### Computed values of surface energy and mean nearest-neighbour distance for films with (100) faces that contain lead

Listed below are the calculated surface energy and mean nearest-neighbour distance of 11 films with (100) faces that contain lead. All values come from PET-OMAD-S calculations carried out in UPET.

| crystal | crystal structure | film | surface energy (J/m²) | mean nearest-neighbour distance (Å) |
|---|---|---|---|---|
| PbBr2(100) | rutile | 10.6 Å | 0.2 | 2.9271 |
| Ca2Au2Pb(100) | P4/mbm | 11.9 Å | 0.8 | 2.9313 |
| Tl2SnPbTe4(100) | C2/m | 14.8 Å | 0.3 | 3.0702 |
| Sn4PbSe5(100) | I4/mmm | 8.5 Å | 0.3 | 2.7975 |
| GePb2(100) | I-4m2 | 9.3 Å | 0.1 | 2.8395 |
| PbTe(100) | NiAs type | 8.9 Å | 0.3 | 3.0609 |
| SnPb4Se5(100) | I4/mmm | 6.4 Å | 0.6 | 2.8603 |
| Pb5Te2Se3(100) | C2/m | 12.7 Å | 0.4 | 2.9093 |
| RuPb2(100) | rutile | 6.7 Å | 0.9 | 2.6688 |
| GePbSeS(100) | Pmn2_1 | 4.1 Å | 0.3 | 2.6462 |
| AuRhPb4(100) | I422 | 13.9 Å | 0.5 | 2.8410 |

- In this set of crystals, the surface energy does not follow the mean nearest-neighbour distance in any recognizable way.
- The surface energy is highest for RuPb2(100), at 0.9 J/m², and lowest for GePb2(100), at 0.1 J/m².
- Although the mean nearest-neighbour distance of PbBr2(100) (2.9271 Å) is close to that of Ca2Au2Pb(100) (2.9313 Å), their surface energy differs clearly: 0.2 J/m² against 0.8 J/m².